Calculations with SevenNet-0 in SevenNet 0.13.0 yield the maximum shift of a host atom and defect formation energy of the 12 nitrogen interstitials in the table.

| crystal | crystal structure | defect | max. shift of a host atom (Å) | defect formation energy (eV) |
|---|---|---|---|---|
| Hf | hcp | N interstitial, cell of 37 atoms | 0.023 | -3.736 |
| Al | fcc | N interstitial, cell of 28 atoms | 0.121 | -0.682 |
| VAl3 | I4/mmm | N interstitial, cell of 37 atoms | 0.125 | -0.830 |
| Al2Rh | P4/mmm | N interstitial, cell of 25 atoms | 0.154 | -0.296 |
| Cu2Ir | CdI2 type | N interstitial, −1.5% biaxial strain in the (0001) plane, cell of 28 atoms | 0.204 | 1.677 |
| Al2Pd | antifluorite | N interstitial, cell of 49 atoms | 0.390 | 1.001 |
| MgHf2IN3 | P4/mmm | N interstitial, cell of 29 atoms | 0.571 | 1.379 |
| GaN | zinc blende | N interstitial, cell of 33 atoms | 0.619 | 3.443 |
| Si5GeN8 | Pm | N interstitial, cell of 43 atoms | 0.630 | 4.337 |
| Zr3HfTi2N6 | Cm | N interstitial, cell of 37 atoms | 0.650 | 1.687 |
| YN | zinc blende | N interstitial, cell of 33 atoms | 1.054 | 4.531 |
| IrO2 | P4_2/mnm | N interstitial, cell of 25 atoms | 1.108 | 3.447 |

The defect formation energy of the N interstitial in YN, 4.531 eV, is the highest in the table, and that of the N interstitial in Hf, -3.736 eV, is the lowest. A larger maximum shift of a host atom mostly goes with a higher defect formation energy. The tendency does not hold for the N interstitial in VAl3 and the N interstitial in Al: the maximum shift of a host atom of the N interstitial in VAl3 is larger (0.125 Å against 0.121 Å), but its defect formation energy, -0.830 eV, is lower than that of the N interstitial in Al, -0.682 eV. The 5 crystals that contain nitrogen have a mean defect formation energy of 3.075 eV, the others one of 0.083 eV.